Calculation setup: PBEsol, code Quantum ESPRESSO 7.5. The table gives Poisson's ratio, bulk modulus and entropy at 298 K for 6 crystals of the Cu3Au type that contain indium.

| crystal | Poisson's ratio | bulk modulus (GPa) | entropy at 298 K (J/(K·mol of atoms)) |
|---|---|---|---|
| InPd3 | 0.37 | 174 | 38.2 |
| InAg3 | 0.38 | 105 | 44.7 |
| InAu3 | 0.44 | 143 | 52.4 |
| LaIn3 | 0.26 | 59 | 46.8 |
| YIn3 | 0.29 | 63 | 44.2 |
| ScIn3 | 0.32 | 66 | 42.4 |

The Poisson's ratio of InAu3 is the highest in the set (0.44), and that of LaIn3 is the lowest (0.26). Sorting by bulk modulus roughly sorts by Poisson's ratio as well, with a higher bulk modulus usually meaning a higher Poisson's ratio. The tendency breaks for InPd3 and InAg3. Although the bulk modulus of InPd3 (174 GPa) is higher than that of InAg3 (105 GPa), the Poisson's ratio of InPd3 (0.37) is lower than that of InAg3 (0.38). In the series ScIn3 0.32, YIn3 0.29, LaIn3 0.26, only one element changes, down a group, and Poisson's ratio decreases each time.